## Crystals of space group Amm2 that contain boron: volume per atom, density and formation energy

Calculations with PBE in the unnamed plane-wave code supply the volume per atom, density and formation energy of the 12 crystals of space group Amm2 that contain boron shown below. The values of mean atomic mass are taken from the formula of each crystal and were not calculated.

| crystal | volume per atom (Å³) | density (g/cm³) | mean atomic mass (u) | formation energy (eV/atom) |
|---|---|---|---|---|
| Al3B3PN5 | 11.109 | 2.671 | 17.87 | -0.32 |
| Al3B3AsN5 | 11.872 | 3.011 | 21.53 | -0.30 |
| Al3B3SbN5 | 13.880 | 3.042 | 25.43 | -0.26 |
| Al2B2AsP3 | 16.615 | 3.041 | 30.43 | -0.20 |
| VFeB2 | 8.616 | 6.187 | 32.10 | -0.58 |
| CoNi2B3 | 7.986 | 7.234 | 34.79 | -0.29 |
| ScNb2VB4 | 11.207 | 6.019 | 40.62 | -0.66 |
| Fe7NiB4 | 8.984 | 7.591 | 41.07 | -0.30 |
| TiCrMo2B4 | 9.875 | 7.042 | 41.88 | -0.64 |
| Fe4NiPtB6 | 8.446 | 8.881 | 45.17 | -0.25 |
| Fe2WB3 | 8.991 | 10.095 | 54.66 | -0.31 |
| AlGaW2B2 | 11.754 | 11.444 | 81.00 | -0.22 |

Crystals with a higher density tend, on the whole, to have a higher mean atomic mass as well. The tendency does not hold for Al3B3SbN5 and Al2B2AsP3. With a density of 3.042 g/cm³, Al3B3SbN5 lies above Al2B2AsP3 at 3.041 g/cm³, yet the mean atomic mass of Al3B3SbN5 is lower, with 25.43 u against 30.43 u.

The density ranges from 2.671 g/cm³ for Al3B3PN5 to 11.444 g/cm³ for AlGaW2B2. The series Al3B3PN5 2.671 g/cm³, Al3B3AsN5 3.011 g/cm³, Al3B3SbN5 3.042 g/cm³ differs in one element only, taken successively down a group, and the density grows with each step. Averaged over the 3 crystals that contain nitrogen, the density amounts to 2.908 g/cm³. For the others, the average is 7.504 g/cm³.